Table of change in volume per atom, density of states near the Fermi level and distance to the site's neighbours for point defects in crystals that contain cobalt

The table lists the change in volume per atom, density of states near the Fermi level and distance to the site's neighbours of 12 point defects in crystals that contain cobalt, calculated with PBE in the unnamed code.

| crystal | crystal structure | defect | change in volume (%) | DOS within 0.4 eV of the Fermi level (states/eV per atom) | mean distance to neighbours (Å) |
|---|---|---|---|---|---|
| ZrCoP2 | P4/nmm | 25% Hf | -0.405 | 0.622 | 2.811 |
| Mn3Co3Sn2 | Amm2 | 8.33% Ti | 1.334 | 1.077 | 2.744 |
| Mn3Co3Pt2 | P4mm | 25% Au | 1.397 | 1.038 | 2.667 |
| CoNiPt | P3m1 | Cu-doped, cell of 27 atoms | -1.240 | 1.222 | 2.642 |
| Al2CoRu | Heusler | Zn-doped, cell of 32 atoms | 0.441 | 0.396 | 2.612 |
| ZrCo6Ge6 | P6/mmm | Pb-doped, cell of 39 atoms | 2.170 | 0.774 | 2.581 |
| Fe3Co4Ni5 | Pmmm | 20% Ga | 2.000 | 0.918 | 2.561 |
| CoAs | Pnma | Sn-doped, cell of 32 atoms | 1.408 | 0.569 | 2.547 |
| Fe3Co5Pt2 | P4/mmm | Ir-doped, cell of 40 atoms | 1.057 | 0.860 | 2.527 |
| CoPtSi2 | Pmc2_1 | Fe-doped, cell of 32 atoms | -0.029 | 0.290 | 2.525 |
| AlCo | CsCl type | 6.25% Zn | 0.074 | 0.426 | 2.488 |
| Co3NiSi8 | I4/mmm | Cu-doped, cell of 48 atoms | 0.464 | 0.251 | 2.396 |

In most cases, a crystal with a higher density of states near the Fermi level also has a larger distance to the site's neighbours. Compare Ir-doped Fe3Co5Pt2 with Zn-doped Al2CoRu. The density of states near the Fermi level of Ir-doped Fe3Co5Pt2 is higher (0.860 states/eV per atom against 0.396 states/eV per atom), while its distance to the site's neighbours is smaller (2.527 Å against 2.612 Å). For the distance to the site's neighbours, the extremes are ZrCoP2 with 25% Hf at 2.811 Å and Cu-doped Co3NiSi8 at 2.396 Å.